### Transverse speed of sound and mean nearest-neighbour distance across crystals of space group P3m1

We calculate the transverse speed of sound and mean nearest-neighbour distance of 17 crystals of space group P3m1 with PBEsol in GPAW 26.7.0 and collect the values in the table below.

| crystal | transverse speed of sound (km/s) | mean nearest-neighbour distance (Å) |
|---|---|---|
| ScAlN2 | 4.325 | 1.9428 |
| B2SbAs | 4.240 | 2.1184 |
| MgGeN2 | 4.054 | 1.8836 |
| AlBSbP | 3.771 | 2.1545 |
| ZrSiC2 | 3.432 | 1.9800 |
| Al4As3P | 3.406 | 2.4252 |
| ZnSnN2 | 3.039 | 2.0347 |
| Ga2BSb3 | 2.553 | 2.4545 |
| AlGa2Sb3 | 2.440 | 2.6492 |
| Al2InSb3 | 2.342 | 2.6829 |
| AgGaS2 | 2.239 | 2.4297 |
| AlIn2SbAs2 | 2.233 | 2.5817 |
| MgZn2BeTe4 | 2.024 | 2.5752 |
| CdSn2Se2S | 2.006 | 2.8515 |
| Mg3Te2Se | 1.845 | 2.6749 |
| Zn2HgTe3 | 1.728 | 2.6521 |
| Zn2Cd2Te3Se | 1.723 | 2.6259 |

Of all entries, ScAlN2 reaches the highest transverse speed of sound (4.325 km/s), while Zn2Cd2Te3Se stays at the lowest (1.723 km/s). The transverse speed of sound and the mean nearest-neighbour distance largely move in opposite directions. Al2InSb3 breaks the pattern relative to Zn2Cd2Te3Se. Its transverse speed of sound is higher (2.342 km/s against 1.723 km/s), and still its mean nearest-neighbour distance is larger (2.6829 Å against 2.6259 Å). The mean transverse speed of sound is 1.830 km/s for the 4 crystals that contain tellurium and 3.083 km/s for all others. The transverse speed of sound barely separates ZrSiC2 (3.432 km/s) from Al4As3P (3.406 km/s), while the mean nearest-neighbour distance does: 1.9800 Å against 2.4252 Å.

Such calculations leave open whether all these crystals can be made, and several of them exist only as calculated structures.